Calculations with PBEsol in the unnamed plane-wave code yield the substitution energy, distance to the site's neighbours and density of states near the Fermi level for 8 point defects in crystals that contain rhodium. These values make up the table.

| crystal | crystal structure | defect | substitution energy (eV) | mean distance to neighbours (Å) | DOS within 0.4 eV of the Fermi level (states/eV per atom) |
|---|---|---|---|---|---|
| Pt5Rh | P4/mmm | Cu-doped, cell of 54 atoms | -0.20 | 2.71 | 1.47 |
| Rh2Sn | Pnma | Ga-doped, cell of 24 atoms | -0.15 | 2.67 | 0.74 |
| Rh | fcc | Ru-doped, cell of 27 atoms | -0.06 | 2.65 | 1.31 |
| CuRh2Si | Heusler | Pd-doped, cell of 32 atoms | 0.11 | 2.55 | 0.40 |
| CrRh3 | Cu3Au type | Fe-doped, cell of 32 atoms | 0.23 | 2.66 | 0.99 |
| VRh | P4/mmm | Mn-doped, cell of 32 atoms | 0.31 | 2.59 | 1.02 |
| Cr3Rh | Pm-3n | Cu-doped, cell of 32 atoms | 0.54 | 2.50 | 1.34 |
| AlRh | CsCl type | Co-doped, cell of 32 atoms | 1.09 | 2.53 | 0.34 |

The distance to the site's neighbours mostly falls as the substitution energy rises. Compare Fe-doped CrRh3 with Ru-doped Rh. The substitution energy is 0.23 eV for Fe-doped CrRh3 and -0.06 eV for Ru-doped Rh. The distance to the site's neighbours, however, is 2.66 Å for Fe-doped CrRh3 and 2.65 Å for Ru-doped Rh, so it is larger for Fe-doped CrRh3. Among these crystals, Cu-doped Pt5Rh reaches the largest distance to the site's neighbours. The crystal with the smallest distance to the site's neighbours is Cu-doped Cr3Rh.

The defects are taken as neutral. Any atom added or removed is exchanged with its pure element.